### A comparison of mean nearest-neighbour distance, band gap and electron affinity for films with (10-10) faces

For this report, the mean nearest-neighbour distance, band gap and electron affinity of 8 films with (10-10) faces were calculated with HSE06 using the unnamed code, and the results are collected in the following table.

```
crystal            crystal structure    film  mean nearest-neighbour distance (Å)  band gap (eV)  electron affinity (eV)
AlCuO2(10-10)               P6_3/mmc   9.9 Å                                1.851           2.86                     2.6
ZrGe2O6(10-10)                 P-31m  12.7 Å                                1.856           4.62                     3.6
AlAgO2(10-10)               P6_3/mmc   5.0 Å                                1.895           2.49                     3.3
K2Ge2Pb2O7(10-10)                P-3  15.0 Å                                1.963           3.80                     1.8
SrNiO3(10-10)                 P6_3mc   9.3 Å                                1.984           3.18                     2.2
Mg3N2(10-10)                P6_3/mmc  12.0 Å                                2.044           1.26                     2.6
In2S3(10-10)                    R-3c   3.8 Å                                2.466           2.96                     4.1
CsIBr2(10-10)                   R-3m   7.4 Å                                2.940           2.96                     3.7
```

The mean nearest-neighbour distance does not follow the band gap in any obvious pattern across this set of crystals. At 4.62 eV, the band gap of ZrGe2O6(10-10) is the largest in the table, whereas Mg3N2(10-10) has the smallest band gap, with 1.26 eV.